Using UPET, the Poisson's ratio, formation energy, bulk modulus and Young's modulus of the 8 crystals of space group Cm that contain sulfur collected in this table were computed with PET-OMat-S+D3(BJ).

| crystal | Poisson's ratio | formation energy (eV/atom) | bulk modulus (GPa) | Young's modulus (GPa) |
|---|---|---|---|---|
| K2Na2H4Se3S | 0.329 | −0.69 | 15 | 15.73 |
| BiSb2AsS6 | 0.294 | −0.30 | 24 | 29.89 |
| Sb4Te3S3 | 0.279 | −0.20 | 29 | 38.77 |
| In3Se2S | 0.260 | −0.53 | 28 | 40.23 |
| Al3Se2S | 0.253 | −0.73 | 29 | 43.77 |
| Al8Se5S3 | 0.247 | −0.74 | 29 | 44.05 |
| Ga3InS4 | 0.241 | −0.67 | 33 | 51.45 |
| Ga3Se2S | 0.240 | −0.61 | 32 | 49.84 |

Across the table, the Poisson's ratio ranges from 0.240 for Ga3Se2S to 0.329 for K2Na2H4Se3S. There is a general tendency for the Young's modulus to be lower where the Poisson's ratio is higher. Compared with Ga3Se2S, Ga3InS4 has a higher Poisson's ratio (0.241 vs. 0.240) and still a higher Young's modulus (51.45 GPa vs. 49.84 GPa), contrary to the trend. The series Al3Se2S 0.253, Ga3Se2S 0.240, In3Se2S 0.260 shows no consistent rise or fall of the Poisson's ratio as one element is exchanged for those below it in its group.